## A comparison of density, mean nearest-neighbour distance and band gap across crystals that contain oxygen

The density, mean nearest-neighbour distance and band gap shown below were computed for 9 crystals that contain oxygen using vdW-DF2 in SIESTA 5.4.2. The mean atomic mass is not a result of the calculations but follows directly from the chemical formula.

| crystal | structure | density (g/cm³) | mean atomic mass (u) | mean nearest-neighbour distance (Å) | band gap (eV) |
|---|---|---|---|---|---|
| NaICl2O2 | Cmcm | 3.182 | 42.1 | 2.241 | 1.468 |
| ZnO | P4/nmm | 4.618 | 40.7 | 2.060 | 0.000 |
| Li2TaNbO6 | R3 | 5.616 | 38.4 | 1.960 | 3.295 |
| NaIO2F2 | Cmcm | 3.757 | 36.6 | 2.051 | 3.103 |
| SnSiO4 | C222_1 | 3.642 | 35.1 | 1.732 | 2.245 |
| NbVO4 | Cmmm | 4.892 | 34.6 | 2.036 | 0.000 |
| NiO2 | P-3m1 | 4.724 | 30.2 | 1.934 | 0.667 |
| NiO2 | P6_3/mmc | 4.374 | 30.2 | 1.933 | 0.753 |
| LiNbO3 | R3c | 4.299 | 29.6 | 1.951 | 3.218 |

Crystals with a higher mean atomic mass tend to have a larger mean nearest-neighbour distance as well. Not every pair follows this pattern. Although SnSiO4 has a higher mean atomic mass than LiNbO3, 35.1 u versus 29.6 u, its mean nearest-neighbour distance of 1.732 Å is smaller than that of LiNbO3, which is 1.951 Å. The largest mean nearest-neighbour distance in the table belongs to NaICl2O2 (2.241 Å), and the smallest to SnSiO4 (1.732 Å).